**Volume per atom, effective hole mass, density and minimum direct gap of crystals of space group Pnma**

This table gathers 14 crystals of space group Pnma and gives the volume per atom, effective hole mass, density and minimum direct gap of each, as PBEsol predicts them in VASP.

| crystal | volume per atom (Å³) | hole mass (mₑ) | density (g/cm³) | minimum direct gap (eV) |
|---|---|---|---|---|
| CsSnBr3 | 35.80 | 1.10 | 4.6 | 2.40 |
| Sr2Ge | 32.54 | 0.19 | 4.2 | 0.30 |
| LiInTe | 25.78 | 0.31 | 5.4 | 0.94 |
| LaScS3 | 21.99 | 0.42 | 4.2 | 1.58 |
| Y2Se2O | 21.31 | 0.64 | 5.5 | 1.58 |
| LiMgAs | 19.56 | 0.30 | 3.0 | 1.26 |
| LiMgP | 17.87 | 0.41 | 1.9 | 1.41 |
| K2SnO3 | 17.40 | 3.37 | 3.9 | 2.28 |
| SrF2 | 14.53 | 2.15 | 4.8 | 7.15 |
| LaLuO3 | 14.41 | 1.10 | 8.3 | 4.16 |
| CuBiO2 | 14.31 | 2.22 | 8.8 | 0.55 |
| Ca2SiO4 | 13.64 | 3.57 | 3.0 | 4.36 |
| Lu3NbO7 | 12.55 | 1.79 | 8.8 | 2.84 |
| GaSnBO4 | 12.09 | 1.80 | 5.2 | 3.02 |

No crystal here has a volume per atom above that of CsSnBr3, 35.80 Å³, and none falls below that of GaSnBO4, 12.09 Å³. Sort the crystals by effective hole mass, and their volumes per atom mostly run the other way.

The trend does not hold for CsSnBr3 and LiMgAs. The effective hole mass of CsSnBr3 (1.10 mₑ) exceeds that of LiMgAs (0.30 mₑ), while the volume per atom of CsSnBr3 (35.80 Å³) is larger than the 19.56 Å³ of LiMgAs. The mean volume per atom reaches 15.10 Å³ in the 7 crystals that contain oxygen and 24.01 Å³ in the remaining crystals.